## Calculated mean nearest-neighbour distance and density of crystals that contain nickel

The mean nearest-neighbour distance and density given here for 9 crystals that contain nickel come from r2SCAN calculations in the unnamed plane-wave code.

| crystal | mean nearest-neighbour distance (Å) | density (g/cm³) |
|---|---|---|
| CoNi3Si8 (Imma) | 2.3016 | 5.0 |
| CoNiSi2Ge2 (R3m) | 2.3139 | 6.4 |
| CoNi3Si4 (R3) | 2.3242 | 6.6 |
| Al8NiAg7 (Pm-3m) | 2.6682 | 6.8 |
| Zr2Ni2IrRuSi4 (C222) | 2.4381 | 8.1 |
| Al3NiCuPt (Amm2) | 2.5050 | 8.3 |
| FeCoNi2 (F-43m) | 2.4275 | 8.8 |
| Al6NiRh3Ir2 (Pmmm) | 2.5472 | 9.7 |
| Ni2Ir7 (P-31m) | 2.6323 | 20.0 |

Crystals with a higher density mostly have a larger mean nearest-neighbour distance. Against this, FeCoNi2 has a higher density than Al8NiAg7 (8.8 g/cm³ against 6.8 g/cm³) but a smaller mean nearest-neighbour distance (2.4275 Å against 2.6682 Å). The density ranges from 5.0 g/cm³ for CoNi3Si8 to 20.0 g/cm³ for Ni2Ir7. Of the crystals, 3 contain iridium. Their mean density is 12.6 g/cm³, against 7.0 g/cm³ for the rest.